Here the calculated density, Poisson's ratio and longitudinal speed of sound are shown for 13 crystals that contain nitrogen. The values come from MACE-MPA-0 calculations carried out in MACE 0.3.16.

```
crystal       structure  density (g/cm³)  Poisson's ratio  longitudinal speed of sound (km/s)
Si2N2O           Cmc2_1             2.73            0.206                                9.62
YSc3In2N6          Pmmm             5.92            0.230                                7.51
AlGa5N6            P31m             5.52            0.234                                7.31
ScInN2             C2/m             6.39            0.247                                6.98
HfTiCN             P3m1             9.41            0.260                                6.58
ScAl3Ga2B2N8         Cm             4.16            0.272                                8.94
ZrTi2N3            C2/c             6.00            0.281                                8.27
Ti2NbN3            Cmcm             6.38            0.290                                8.32
TaCrN2             Imm2            11.13            0.293                                6.28
TiNbVN3            C2/m             6.67            0.306                                7.82
Fe8CN             Fm-3m             7.32            0.312                                6.95
TaV2N3               Cm             9.42            0.325                                6.87
ZrNbSiN             R3m             6.33            0.333                                5.41
```

The density mostly runs against the longitudinal speed of sound, so that a higher longitudinal speed of sound tends to come with a lower density. AlGa5N6 and Ti2NbN3 are one counterexample. The longitudinal speed of sound of Ti2NbN3 (8.32 km/s) is higher than that of AlGa5N6 (7.31 km/s), but the density of Ti2NbN3 (6.38 g/cm³) is higher than that of AlGa5N6 (5.52 g/cm³).

Not every crystal considered here is necessarily one that can be made, and calculations like these do not settle the question. Some exist only on paper.